We report here the substitution energy, density of states near the Fermi level, distance to the site's neighbours and change in volume per atom of 7 point defects in crystals that contain nitrogen. Each value comes from a PBE calculation run in VASP.

```
crystal	crystal structure	defect	substitution energy (eV)	DOS within 0.4 eV of the Fermi level (states/eV per atom)	mean distance to neighbours (Å)	change in volume (%)
Ti2NbCN2	P3m1	Se-doped, cell of 24 atoms	2.904	0.44	2.4620	5.872
HfN	rock salt	S-doped, cell of 32 atoms	2.896	0.31	2.4611	3.112
TaMoN	P4/nmm	O-doped, cell of 24 atoms	-0.775	0.29	2.2759	0.301
Hf3TaC2N2	R-3m	Zr-doped, cell of 32 atoms	0.011	0.28	2.2977	0.230
HfTiN2	Cmmm	W-doped, cell of 24 atoms	3.447	0.42	2.2411	0.227
MoN	P6_3mc	Ru-doped, cell of 32 atoms	1.859	0.40	2.2229	-0.035
HfTi2CN2	P3m1	W-doped, cell of 24 atoms	2.473	0.38	2.2075	-1.436
```

There is a general tendency for the distance to the site's neighbours to be larger in crystals whose change in volume per atom is larger. An exception is found in O-doped TaMoN and Zr-doped Hf3TaC2N2. The change in volume per atom is 0.301 % for O-doped TaMoN and 0.230 % for Zr-doped Hf3TaC2N2, so O-doped TaMoN has the larger change in volume per atom, while its distance to the site's neighbours, 2.2759 Å, is smaller than that of Zr-doped Hf3TaC2N2, 2.2977 Å. Among these crystals, Se-doped Ti2NbCN2 has the largest distance to the site's neighbours (2.4620 Å), while W-doped HfTi2CN2 has the smallest (2.2075 Å). The defects are neutral, and their energies refer to atoms exchanged with the pure elements.